# Point defects in crystals that contain cobalt, distance to the site's neighbours, change in volume per atom and density of states near the Fermi level

Calculated distance to the site's neighbours, change in volume per atom and density of states near the Fermi level for 16 point defects in crystals that contain cobalt (PBEsol, VASP 6.6.1).

```
crystal,crystal structure,defect,mean distance to neighbours (Å),change in volume (%),DOS within 0.4 eV of the Fermi level (states/eV per atom)
Al4CoNi3,Pmmm,16.7% Ag,2.56,4.4,0.465
AlCoAg,P3m1,"Pb-doped, cell of 27 atoms",2.91,3.1,0.781
Fe3Co2Ni,P4/mmm,16.7% Pt,2.69,2.9,0.947
Co,hcp,"Sb-doped, cell of 36 atoms",2.55,2.1,0.993
Al3CoNi,R3m,25% Zn,2.67,1.6,0.727
CoCu2,fluorite,12.5% Ru,2.44,1.6,1.270
NbAl2Co,P4/mmm,25% Hf,2.74,1.5,0.767
HfCo2Si2,I4/mmm,"Ge-doped, cell of 25 atoms",2.29,0.8,0.558
Co3Ni3Pt2,P4mm,8.33% Zn,2.58,0.6,1.214
CoPtSi2,Pmc2_1,12.5% Au,2.65,0.6,0.256
TaNbCo6,P4/mmm,"Hf-doped, cell of 32 atoms",2.57,0.5,1.105
TaCo6Mo,P4/mmm,"Sc-doped, cell of 32 atoms",2.57,0.2,1.001
Al2Co,CdI2 type,25% Ga,2.44,0.2,0.655
Al3CoPtRu,P4mm,"Cu-doped, cell of 24 atoms",2.74,-0.1,0.390
Ga4FeCo3,P4/mmm,25% Al,2.47,-0.3,0.671
AlCo,P2_13,12.5% Si,2.58,-1.3,0.875
```

In this table the distance to the site's neighbours and the change in volume per atom show no clear relation. Of all entries, Pb-doped AlCoAg shows the largest distance to the site's neighbours (2.91 Å) and Ge-doped HfCo2Si2 the smallest (2.29 Å). Matching distance to the site's neighbours does not mean matching change in volume per atom here. Al4CoNi3 with 16.7% Ag (2.56 Å) has a change in volume per atom of 4.4 %, AlCo with 12.5% Si (2.58 Å) one of −1.3 %.